The values in the following table, the outward shift of the neighbours, defect formation energy and maximum shift of a host atom of 8 point defects in crystals that contain hydrogen, were obtained from PET-OMat-S+D3(BJ) calculations in UPET.

| crystal | crystal structure | defect | mean outward shift of neighbours (Å) | defect formation energy (eV) | max. shift of a host atom (Å) |
|---|---|---|---|---|---|
| LiH3CS3 | Pna2_1 | H vacancy (site 3 of 3), cell of 63 atoms | 0.54 | 1.140 | 1.04 |
| Sr2FeH6 | Fm-3m | Fe vacancy, cell of 35 atoms | 0.40 | 3.721 | 0.40 |
| LiH2BrO | Cmcm | Li vacancy (2-fold site), cell of 39 atoms | 0.15 | 3.520 | 0.20 |
| CsCaH3 | cubic perovskite | Ca vacancy, cell of 39 atoms | 0.08 | 7.338 | 0.08 |
| SrLiTiH6 | F-43m | Li vacancy, cell of 35 atoms | 0.04 | 2.486 | 0.16 |
| LiH2N | I-4 | H vacancy (site 1 of 2), cell of 63 atoms | 0.03 | 2.395 | 0.62 |
| LuHS | P4/nmm | S vacancy, cell of 23 atoms | 0.01 | 4.535 | 0.14 |
| AlH3 | Fd-3m | Al vacancy, cell of 63 atoms | −0.15 | 6.551 | 0.21 |

Crystals with a larger maximum shift of a host atom tend to have a lower defect formation energy. One exception is the Fe vacancy in Sr2FeH6, which has a larger maximum shift of a host atom than the Li vacancy in SrLiTiH6 (0.40 Å against 0.16 Å) but a higher defect formation energy (3.721 eV against 2.486 eV). The defect formation energy ranges from 1.140 eV for the H vacancy in LiH3CS3 up to 7.338 eV for the Ca vacancy in CsCaH3. Here the defects carry no charge, and the energies refer to exchanging atoms with the pure elements.